Listed below are 7 crystals that contain arsenic, each with its maximum zone-centre phonon frequency without LO shift and elastic constant C33 as calculated with MACE-MPA-0 in MACE 0.3.16.

| crystal | max. phonon at Γ, no LO shift (cm⁻¹) | C33 (GPa) |
|---|---|---|
| ZnRuAs2 (R3m) | 245.8 | 119.2 |
| Sc2Ga2As3N (I4/mmm) | 502.6 | 168.5 |
| GaAsO3 (R3m) | 713.0 | 103.7 |
| Cd2AsBr (R-3m) | 126.7 | 63.6 |
| LiAsO3 (R-3c) | 804.7 | 41.1 |
| Ga7BiAs3N3 (R3m) | 416.0 | 76.7 |
| Al2FeCoAs2 (R-3m) | 257.9 | 115.4 |

No clear connection between the maximum zone-centre phonon frequency without LO shift and the elastic constant C33 appears in these data. Between LiAsO3 and Sc2Ga2As3N lies the full spread in elastic constant C33, from 41.1 GPa to 168.5 GPa.